The table below gives the maximum shift of a host atom, outward shift of the neighbours and defect formation energy of 6 point defects in crystals that contain cadmium, which I calculated with PET-OMat-S in UPET.

```
crystal      crystal structure                                               defect  max. shift of a host atom (Å)  mean outward shift of neighbours (Å)  defect formation energy (eV)
ZnCd3S4                  P-43m                         Cd vacancy, cell of 31 atoms                           0.10                                -0.072                           3.9
CdAg2O4               I4_1/amd                         Ag vacancy, cell of 27 atoms                           0.28                                 0.160                           3.8
Zn2Cd4Se3S3               P3m1           Cd vacancy (site 4 of 4), cell of 35 atoms                           0.12                                -0.038                           3.5
CdZnS2                    P3m1  S vacancy (next to 1 Cd and 3 Zn), cell of 35 atoms                           0.98                                -0.036                           3.0
Cd4Te2SeS                 P3m1          Cd vacancy (next to 4 Te), cell of 31 atoms                           0.26                                -0.234                           2.1
Mg5Cd                     C2/m                         Cd vacancy, cell of 35 atoms                           0.07                                -0.026                           0.8
```

Sorting by maximum shift of a host atom does not bring the outward shift of the neighbours into any clear order. I find the largest value of maximum shift of a host atom for the S vacancy in CdZnS2, 0.98 Å, and the smallest for the Cd vacancy in Mg5Cd, 0.07 Å. The defect energies are for neutral defects, with atoms exchanged with the pure elements.